### Films that contain carbon: calculated mean nearest-neighbour distance, electron affinity and ionisation energy

Calculated mean nearest-neighbour distance, electron affinity and ionisation energy are given below for 17 films that contain carbon. All values were obtained with r2SCAN using the unnamed code.

```
crystal	crystal structure	film	mean nearest-neighbour distance (Å)	electron affinity (eV)	ionisation energy (eV)
CO2(100)	P4_12_12	8.0 Å	1.300	3.1	8.66
Hf2CN4(11-20)	P-3m1	7.0 Å	1.687	2.7	5.17
Al4SiC2(11-20)	–	7 Å, Si at the surface	2.029	3.7	4.22
Ga2CO(11-20)	R3m	6.6 Å	1.909	5.0	5.29
K4HfCS6(010)	Imm2	5.7 Å	2.381	2.0	4.17
HfSi4C5(100)	I-4	7.1 Å	1.853	5.1	5.24
ZnCN2(110)	I-42d	12.4 Å	1.398	2.8	6.31
KCSN(010)	Pbcm	16.4 Å	1.720	1.6	6.18
Al2CS(11-20)	R3m	5.2 Å	1.987	4.1	4.45
YCN(010)	C2/m	5.6 Å	1.665	2.1	2.57
CsCSN(100)	Pnma	12.3 Å	1.789	0.9	5.78
HfSiC2(11-20)	R3m	9.8 Å	1.928	2.8	3.79
Mg2C(111)	antifluorite	12.5 Å	2.345	2.0	3.00
In2CS(11-20)	R3m	9.6 Å	2.250	4.3	4.81
K2PtC2(11-20)	P-3m1	10.4 Å	2.030	1.5	2.24
CdCN2(10-10)	R-3m	6.1 Å	1.451	4.6	5.43
Si2GeC(11-20)	P3m1	8.7 Å	1.999	4.4	4.58
```

The mean nearest-neighbour distance and the ionisation energy tend to move in opposite directions across the table. In2CS(11-20) does not follow this pattern: its ionisation energy is higher than that of YCN(010) (4.81 eV against 2.57 eV), yet its mean nearest-neighbour distance is larger (2.250 Å against 1.665 Å). The largest mean nearest-neighbour distance here belongs to K4HfCS6(010) (2.381 Å), and the smallest to CO2(100) (1.300 Å).